**Computed maximum atomic spin moments of crystals of space group P-1**

Here we turn to 17 crystals of space group P-1. Their maximum atomic spin moments, as listed in the table, come from calculations with r2SCAN performed in VASP 6.6.1. Relaxation of the crystal structures had been carried out with PBE+U before the present calculations. Strictly speaking, the mean atomic mass is not an outcome of the calculations but a consequence of the composition given by the formula. It should be kept in mind that calculations like these cannot tell whether all of the crystals can be made. Several exist only on paper.

<table>
<tr><th>crystal</th><th>max. spin moment of an atom (μB)</th><th>mean atomic mass (u)</th></tr>
<tr><td>VAg2O2F</td><td>1.8</td><td>52.95</td></tr>
<tr><td>Li3FeB3O7</td><td>3.6</td><td>15.79</td></tr>
<tr><td>KMnW2O8</td><td>3.7</td><td>49.14</td></tr>
<tr><td>SrCrB2O6</td><td>2.1</td><td>25.72</td></tr>
<tr><td>Rb6CoGe2O8</td><td>2.6</td><td>49.71</td></tr>
<tr><td>BaV3CoO10</td><td>2.9</td><td>33.94</td></tr>
<tr><td>FeSnB2O6</td><td>3.7</td><td>29.22</td></tr>
<tr><td>ZrMnSiO5</td><td>4.5</td><td>31.78</td></tr>
<tr><td>NaFeGe3O8</td><td>4.1</td><td>32.67</td></tr>
<tr><td>MnFeB2O6</td><td>4.2</td><td>22.84</td></tr>
<tr><td>Li6CoB4O10</td><td>2.7</td><td>14.47</td></tr>
<tr><td>VFeBiO5</td><td>3.7</td><td>49.47</td></tr>
<tr><td>MnAgAsO4</td><td>4.5</td><td>43.10</td></tr>
<tr><td>Li6FeB4O10</td><td>3.6</td><td>14.32</td></tr>
<tr><td>KMnB3O6</td><td>4.5</td><td>20.22</td></tr>
<tr><td>Ni3As4O14</td><td>1.9</td><td>33.32</td></tr>
<tr><td>NaNiOF2</td><td>2.0</td><td>27.14</td></tr>
</table>

Taken together, the 5 crystals that contain manganese reach a mean maximum atomic spin moment of 4.3 μB. For the remaining crystals the mean is 2.9 μB. Ordering the crystals by maximum atomic spin moment does not bring any clear order into their values of mean atomic mass.